# Transverse speed of sound and minimum optical phonon frequency for crystals that contain zirconium

Below you will find 15 crystals that contain zirconium, each with its transverse speed of sound and minimum optical phonon frequency. These numbers were calculated, not measured: the method is PET-MAD-S 1.6, and the program is UPET.

| crystal | structure | transverse speed of sound (km/s) | min. optical phonon at Γ (cm⁻¹) |
|---|---|---|---|
| ZrTiSi2Ge2 | F222 | 3.7 | 97.80 |
| ZrHfN2 | P4mm | 3.6 | 65.11 |
| Zr4Al2CN | P-3m1 | 4.2 | 72.63 |
| Zr3CN | R-3 | 4.0 | 159.97 |
| Zr5Bi4 | P6_3/mcm | 2.0 | 44.73 |
| ZrHf5N6 | P2/m | 3.2 | 102.03 |
| ZrSnSe4 | Imma | 2.0 | 36.57 |
| Zr2VCN2 | P3m1 | 4.7 | 130.18 |
| Zr3NbSi2Ge2 | Pm | 3.5 | 114.11 |
| ZrTiTa4Si12 | P2 | 4.1 | 117.66 |
| ZrTaNb2N4 | R3m | 3.2 | 92.59 |
| ZrHf3N4 | R-3m | 3.3 | 89.53 |
| ZrTi2WSi8 | Amm2 | 3.9 | 110.64 |
| ZrTi2VC4 | C2/m | 5.4 | 144.72 |
| Zr2HfTa2N5 | R-3m | 3.1 | 78.06 |

If you take only the 4 crystals that contain carbon, their transverse speed of sound averages 4.6 km/s, compared with 3.2 km/s for the rest. As a general tendency, the minimum optical phonon frequency is higher where the transverse speed of sound is higher. Here is one case that does not fit: the transverse speed of sound is 4.2 km/s for Zr4Al2CN and 3.5 km/s for Zr3NbSi2Ge2, while the minimum optical phonon frequency is 72.63 cm⁻¹ for Zr4Al2CN and 114.11 cm⁻¹ for Zr3NbSi2Ge2, so Zr4Al2CN has the lower minimum optical phonon frequency of the two.